Calculated values of change in volume per atom, substitution energy and distance to the site's neighbours for silicon-doped crystals that contain aluminium

The following table gives the change in volume per atom, substitution energy and distance to the site's neighbours for 7 silicon-doped crystals that contain aluminium. These values come from PET-MAD-S 1.6 calculations carried out in UPET 0.3.1.

```json
[
  {"crystal": "AlN", "crystal structure": "P6_3/mmc", "defect": "Si-doped, cell of 32 atoms", "change in volume (%)": -0.2, "substitution energy (eV)": 1.49, "mean distance to neighbours (Å)": 1.89},
  {"crystal": "Al6Ni2CuPt", "crystal structure": "P3m1", "defect": "Si-doped, cell of 30 atoms", "change in volume (%)": -0.8, "substitution energy (eV)": 0.46, "mean distance to neighbours (Å)": 2.41},
  {"crystal": "AlGa3SbAs3", "crystal structure": "Pmm2", "defect": "Si-doped, cell of 32 atoms", "change in volume (%)": -0.2, "substitution energy (eV)": 1.39, "mean distance to neighbours (Å)": 2.41},
  {"crystal": "Al4CuPt3", "crystal structure": "R3", "defect": "Si-doped, cell of 32 atoms", "change in volume (%)": -0.2, "substitution energy (eV)": 1.20, "mean distance to neighbours (Å)": 2.57},
  {"crystal": "TiAlRu2", "crystal structure": "Heusler", "defect": "Si-doped, cell of 32 atoms", "change in volume (%)": -0.7, "substitution energy (eV)": -0.66, "mean distance to neighbours (Å)": 2.57},
  {"crystal": "ScHf3Al12", "crystal structure": "P4mm", "defect": "Si-doped, cell of 32 atoms", "change in volume (%)": -0.6, "substitution energy (eV)": 0.17, "mean distance to neighbours (Å)": 2.90},
  {"crystal": "Ti5Al2C3", "crystal structure": "R-3m", "defect": "Si-doped, cell of 40 atoms", "change in volume (%)": -0.9, "substitution energy (eV)": -0.24, "mean distance to neighbours (Å)": 2.95}
]
```

The distance to the site's neighbours spans from 1.89 Å for Si-doped AlN to 2.95 Å for Si-doped Ti5Al2C3. The distance to the site's neighbours mostly decreases as the substitution energy increases. Si-doped ScHf3Al12 departs from this trend. Its substitution energy is higher than that of Si-doped TiAlRu2 (0.17 eV against -0.66 eV), yet its distance to the site's neighbours is larger (2.90 Å against 2.57 Å). All defects are treated as neutral, with energies given for atoms exchanged with the pure elements.